## Calculated formation energy, band gap and volume per atom of crystals of four elements

Calculated formation energy, band gap and volume per atom are given for 12 crystals of four elements, using r2SCAN as implemented in VASP 6.6.1.

```
crystal,formation energy (eV/atom),band gap (eV),volume per atom (Å³)
CoNiSiGe (Pmm2),-0.17,0.000,11.9
Ga5BAs2N4 (P3m1),-0.33,0.000,13.5
Si2Sn2Se7S (P1),-0.48,2.021,29.0
HfPtSn2Se8 (C2/m),-0.67,0.447,26.0
HfZnCu2Se4 (I-4),-0.76,1.294,22.9
Mg5PbTe2Se4 (Cm),-1.13,2.180,29.9
Cs2ScAuI6 (P4/mmm),-1.39,0.000,42.4
Rb2GaTlCl6 (P4/mmm),-1.50,0.000,30.5
Zn2GaIn3O8 (R-3m),-1.82,2.030,12.2
Ti2SnPb3O9 (Cmmm),-2.24,2.732,12.7
ScTaPb2O6 (Amm2),-2.61,3.317,13.9
Ba3HfTi2O9 (Pmm2),-3.55,2.586,13.5
```

The 4 crystals that contain oxygen have a mean band gap of 2.666 eV, the others 0.743 eV. Crystals with a higher formation energy tend to have a smaller band gap. An exception is Si2Sn2Se7S, whose formation energy of -0.48 eV/atom exceeds that of Rb2GaTlCl6 (-1.50 eV/atom), yet whose band gap (2.021 eV) is larger than that of Rb2GaTlCl6 (0.000 eV).